Computed change in volume per atom, substitution energy and distance to the site's neighbours of point defects in crystals that contain zinc

The following table gives calculated change in volume per atom, substitution energy and distance to the site's neighbours for 10 point defects in crystals that contain zinc. The calculations used PBEsol as implemented in Quantum ESPRESSO 7.5.

```
crystal      crystal structure                      defect  change in volume (%)  substitution energy (eV)  mean distance to neighbours (Å)
ZnCuAgSiTe4                I-4  Ge-doped, cell of 32 atoms                  0.62                     0.005                            2.643
HfZn2              cubic Laves  Ti-doped, cell of 24 atoms                 −1.09                     0.138                            2.997
ScZnGaO4                   R3m   F-doped, cell of 28 atoms                  2.26                     0.604                            2.267
ZnSe                  wurtzite  Cl-doped, cell of 36 atoms                  0.78                     1.137                            2.551
MgZn2S3                    R3m  Ga-doped, cell of 24 atoms                  1.99                     1.482                            2.444
Mn3Zn2O8                P6_3mc  Cu-doped, cell of 26 atoms                 −0.77                     2.004                            2.061
Zn3CdO4                   P3m1  Cu-doped, cell of 32 atoms                 −0.26                     2.562                            1.982
ZnIn4CdO8                F-43m   N-doped, cell of 28 atoms                  0.30                     4.676                            2.161
MgZnCdO3                  P3m1   P-doped, cell of 24 atoms                  5.24                     4.683                            2.390
ZnCdSiO4            I2_12_12_1   P-doped, cell of 28 atoms                  4.37                     5.143                            2.213
```

In most pairs of crystals, the one whose distance to the site's neighbours is larger has the lower substitution energy. One departure from the trend concerns P-doped MgZnCdO3 and Cu-doped Mn3Zn2O8. The distance to the site's neighbours is 2.390 Å for P-doped MgZnCdO3 and 2.061 Å for Cu-doped Mn3Zn2O8, while the substitution energy is 4.683 eV and 2.004 eV respectively, so the substitution energy of P-doped MgZnCdO3 is higher. Another counterexample is P-doped ZnCdSiO4, whose distance to the site's neighbours is larger than that of Cu-doped Zn3CdO4 (2.213 Å against 1.982 Å), while its substitution energy, at 5.143 eV, is higher than the 2.562 eV of Cu-doped Zn3CdO4. The 4 crystals that contain cadmium have a mean substitution energy of 4.266 eV. For the others, the mean is 0.895 eV. Among the crystals listed, P-doped ZnCdSiO4 has the highest substitution energy, at 5.143 eV, and Ge-doped ZnCuAgSiTe4 the lowest substitution energy, at 0.005 eV. Each defect is neutral, and its energy is calculated for atoms exchanged with the pure elements.